### Calculated shear modulus, mean nearest-neighbour distance and elastic constant C33 of crystals that contain germanium

For 12 crystals that contain germanium, shear modulus, mean nearest-neighbour distance and elastic constant C33 were calculated with PET-OMat-S in UPET and are tabulated below.

```
crystal      structure  shear modulus (GPa)  mean nearest-neighbour distance (Å)  C33 (GPa)
GeSnC14          P-42m               244.00                                1.682      571.0
Si3GeC4           P3m1               172.33                                1.904      496.3
Si4GeSn3C8         R3m               123.38                                1.948      383.3
GeB4              R-3m               106.36                                1.866      306.4
Mn4Co2SiGe       P-4m2               101.42                                2.451      286.2
Nb2VSi5Ge         I4mm                98.91                                2.640      305.6
Nb3Co3SiGe2      P-62m                86.24                                2.467      261.4
Mg2GeSnO6           R3                80.92                                1.977      231.2
CrCuGe2O6           R3                80.22                                1.925      217.5
Ti3V3Si2Ge       P-62m                70.02                                2.537      183.0
Ni4GeS8          F-43m                18.64                                2.287       72.0
GeBi2Te2Se2       R-3m                15.93                                2.960       63.4
```

Crystals whose shear modulus is higher tend to have a smaller mean nearest-neighbour distance. An exception: Mn4Co2SiGe has the higher shear modulus (101.42 GPa against 80.22 GPa for CrCuGe2O6) but a larger mean nearest-neighbour distance (2.451 Å against 1.925 Å). In a further exception, the shear modulus of Nb2VSi5Ge is higher than that of Ni4GeS8, 98.91 GPa against 18.64 GPa, while its mean nearest-neighbour distance is larger, 2.640 Å against 2.287 Å. Values of mean nearest-neighbour distance run from 1.682 Å (GeSnC14) up to 2.960 Å (GeBi2Te2Se2). Such calculations do not establish that each crystal can be made, and some of them exist only on paper.